The table below collects the change in volume per atom and substitution energy of 12 antimony-doped crystals, all of which were calculated with rev-vdW-DF2 in Quantum ESPRESSO.

```
crystal     crystal structure                                                                defect  change in volume (%)  substitution energy (eV)
Ga2TeSe                P6_3mc  Sb-doped, +0.8% biaxial strain in the (0001) plane, cell of 32 atoms                 -0.85                     1.100
Sc2Ge2Te5               P-3m1                                            Sb-doped, cell of 36 atoms                 -0.76                     0.657
Mo4Te3SeS4               P3m1                                            Sb-doped, cell of 36 atoms                 -0.63                     0.699
WMoTe3S                 P-3m1                                            Sb-doped, cell of 36 atoms                 -0.56                     1.037
WMo3Te4S4                P3m1                                            Sb-doped, cell of 36 atoms                 -0.46                     0.925
BiSe                    P-3m1                                            Sb-doped, cell of 36 atoms                 -0.33                     0.004
CuSn3O4                  P4mm                                            Sb-doped, cell of 32 atoms                 -0.02                     0.200
Pt3Se5S                    Cm                                            Sb-doped, cell of 27 atoms                  1.23                     0.016
GeSe2               CdI2 type                                            Sb-doped, cell of 27 atoms                  2.10                    -0.081
W4Te7Se                  P3m1                                            Sb-doped, cell of 36 atoms                  2.74                     2.420
W3MoSe8                 P-6m2                                            Sb-doped, cell of 36 atoms                  2.75                     2.179
TaWTeSe3                 P3m1                                            Sb-doped, cell of 24 atoms                  3.02                     3.075
```

Within this set, Sb-doped TaWTeSe3 has the highest substitution energy, at 3.075 eV, whereas Sb-doped GeSe2 has the lowest substitution energy, at -0.081 eV. In this table, the change in volume per atom and the substitution energy do not appear to be related in any clear way. For the 5 crystals that contain tungsten, the substitution energy averages 1.927 eV, whereas for the remaining crystals it averages 0.371 eV.